Computed transverse speed of sound, lattice parameter a, density and elastic constant C33 for a set of crystals of space group R3m that contain phosphorus

The following table collects transverse speed of sound, lattice parameter a, density and elastic constant C33 for 9 crystals of space group R3m that contain phosphorus. These are calculated values, obtained with MACE-MPA-0+D3(BJ) using MACE.

| crystal | transverse speed of sound (km/s) | a (Å) | density (g/cm³) | C33 (GPa) |
|---|---|---|---|---|
| In5Sb2AsP2 | 1.8 | 4.384 | 5.317 | 87 |
| Al4SbAsP2 | 3.2 | 3.973 | 3.376 | 151 |
| Ga3BP4 | 3.3 | 3.682 | 3.982 | 190 |
| Al5As3P2 | 3.4 | 3.937 | 3.232 | 167 |
| Al2AsP | 3.5 | 3.919 | 3.108 | 168 |
| Al2GaIn4P7 | 2.9 | 4.042 | 4.054 | 150 |
| In2AsP | 2.2 | 4.255 | 5.115 | 112 |
| Ga4InP5 | 3.0 | 3.918 | 4.266 | 147 |
| Ga2AsP | 2.9 | 3.931 | 4.736 | 149 |

The density of In5Sb2AsP2, 5.317 g/cm³, is the highest in the table, while that of Al2AsP, 3.108 g/cm³, is the lowest. If we compare the transverse speed of sound with the density, we see a general tendency for a higher transverse speed of sound to come with a lower density. Ga3BP4 and Al4SbAsP2 are one example that goes against this tendency. Ga3BP4 has the higher transverse speed of sound (3.3 km/s against 3.2 km/s), but its density is higher: 3.982 g/cm³ against 3.376 g/cm³.

It should be kept in mind that these calculations say nothing about whether every crystal here can be made. Some are known only as calculated structures.